### Change in volume per atom and distance to the site's neighbours in point defects in crystals that contain palladium

Calculated with r2SCAN in VASP 6.6.1: change in volume per atom and distance to the site's neighbours of 13 point defects in crystals that contain palladium.

| crystal | crystal structure | defect | change in volume (%) | mean distance to neighbours (Å) |
|---|---|---|---|---|
| Ti3PdSi4 | Pm | 25% Bi | 14.1 | 2.94 |
| SrPd3O4 | Pm-3n | P-doped, cell of 32 atoms | 3.4 | 2.16 |
| Pd2Pt2GeSn | Pmmm | 25% In | 3.1 | 2.92 |
| ScPdSb | half-Heusler | Sr-doped, cell of 24 atoms | 3.1 | 2.91 |
| Pd2SiGe | Pmn2_1 | 25% In | 2.3 | 2.77 |
| LiMgPdSn | F-43m | 25% In | 1.9 | 2.85 |
| CuPd2Sn | P4/mmm | 25% Pb | 1.5 | 2.84 |
| SrPd2As2 | I4/mmm | Ba-doped, cell of 25 atoms | 1.4 | 3.41 |
| Zr2TiPdSi4 | Pm | 25% Ga | 1.1 | 2.74 |
| LaPd2Sb2 | P4/nmm | 12.5% Li | 0.2 | 2.71 |
| Pd3Sn | Cu3Au type | Sb-doped, cell of 32 atoms | 0.0 | 2.83 |
| NiPdGe2 | P2_1/m | 25% Ga | −0.8 | 2.59 |
| Ca2Pd3Ge | R-3m | 25% Zr | −2.6 | 3.16 |

Ba-doped SrPd2As2 has the largest distance to the site's neighbours in the table, 3.41 Å. P-doped SrPd3O4 has the smallest, 2.16 Å. Across these crystals, distance to the site's neighbours does not follow change in volume per atom in any clear way.